Calculated volume per atom and density: crystals of three elements

Calculations with MACE-MPA-0 in MACE 0.3.16 gave volume per atom and density for 12 crystals of three elements. The table collects the results. No calculation enters the mean atomic mass. It is fixed by the composition.

```
crystal,volume per atom (Å³),mean atomic mass (u),density (g/cm³)
PbSnS2 (P4/mmm),26.16,98,6.189
CrCuS2 (R-3m),18.64,45,4.000
HfGe2N4 (Pm),13.86,54,6.501
Al5GaN6 (P31m),10.85,24,3.683
Mg14ZrSn (Amm2),22.57,34,2.530
NaBF4 (Cmcm),12.76,18,2.381
Ti4CN (I-4m2),13.11,36,4.590
LiAg3I4 (C2/m),29.11,105,5.977
HfTiSi2 (Pmmm),15.99,71,7.334
ZrVSi2 (Pmc2_1),15.76,50,5.223
VCoSi2 (P2_1),12.00,42,5.745
ZrHO (half-Heusler),10.33,36,5.802
```

Crystals with a larger volume per atom mostly have a higher mean atomic mass as well. The rule has exceptions. The tendency fails for Mg14ZrSn and HfGe2N4. The volume per atom is 22.57 Å³ for Mg14ZrSn and 13.86 Å³ for HfGe2N4. The mean atomic mass is 34 u for Mg14ZrSn and 54 u for HfGe2N4, so that of Mg14ZrSn is lower. Of the crystals in the table, LiAg3I4 has the largest volume per atom, at 29.11 Å³. The smallest volume per atom belongs to ZrHO, at 10.33 Å³. In the table, 3 crystals contain nitrogen. Their mean volume per atom is 12.61 Å³, against 18.15 Å³ for the rest.